Computed densities of states near the Fermi level of crystals of space group P3m1

GPAW 26.7.0 was used to compute the densities of states near the Fermi level of 9 crystals of space group P3m1 with r2SCAN. The table collects the results. Before these calculations, the structures had been relaxed with PBEsol. The mean atomic mass is simply worked out from the chemical formula, not from the calculations.

```
crystal    mean atomic mass (u)  DOS within 0.2 eV of the Fermi level (states/eV per atom)
TiNbSi2C4                 30.62                                                       0.29
Ge3Pb2C3                  83.54                                                       0.31
NiRh2Ru                   91.40                                                       1.36
VWCN                      65.20                                                       0.17
Al3Pt4Ir                 131.69                                                       0.46
Si3Ge2C                   40.25                                                       0.11
ZrVWC3                    60.34                                                       0.45
ZrNbWC3                   67.33                                                       0.34
ZrTaWC3                   82.01                                                       0.33
```

Sort the crystals by density of states near the Fermi level, and the mean atomic mass mostly climbs along with it. The tendency does not hold for ZrVWC3 and Ge3Pb2C3. With 0.45 states/eV per atom against 0.31 states/eV per atom, ZrVWC3 has the higher density of states near the Fermi level, but with 60.34 u against 83.54 u, its mean atomic mass is lower. The density of states near the Fermi level ranges from 0.11 states/eV per atom for Si3Ge2C up to 1.36 states/eV per atom for NiRh2Ru.